The table below lists the maximum zone-centre phonon frequency without LO shift, c-axis lattice thermal conductivity at 300 K and elastic constant C33 of 6 crystals that contain selenium. All values were calculated with rev-vdW-DF2 in VASP.

| crystal | structure | max. phonon at Γ, no LO shift (cm⁻¹) | c-axis lattice thermal conductivity at 300 K (W/(m K)) | C33 (GPa) |
|---|---|---|---|---|
| MoSe2 | P6_3/mmc | 344.0 | 3 | 50.1 |
| HfSe2 | CdI2 type | 215.0 | 2 | 40.2 |
| HfSeS | P3m1 | 299.2 | 1 | 39.3 |
| Al2SeS | R3m | 466.8 | 2 | 36.2 |
| HfSnSe2S2 | P-3m1 | 332.3 | 1 | 34.0 |
| SnSe2 | CdI2 type | 234.4 | 1 | 28.0 |

As a rough rule in this set, the higher the c-axis lattice thermal conductivity at 300 K, the higher the elastic constant C33, with some pairs breaking the pattern. Al2SeS runs against this trend. Its c-axis lattice thermal conductivity at 300 K is higher than that of HfSeS (2 W/(m K) against 1 W/(m K)), yet its elastic constant C33 is lower (36.2 GPa against 39.3 GPa). The elastic constant C33 spans a range from 28.0 GPa for SnSe2 up to 50.1 GPa for MoSe2, which mark the lowest and highest values in the set.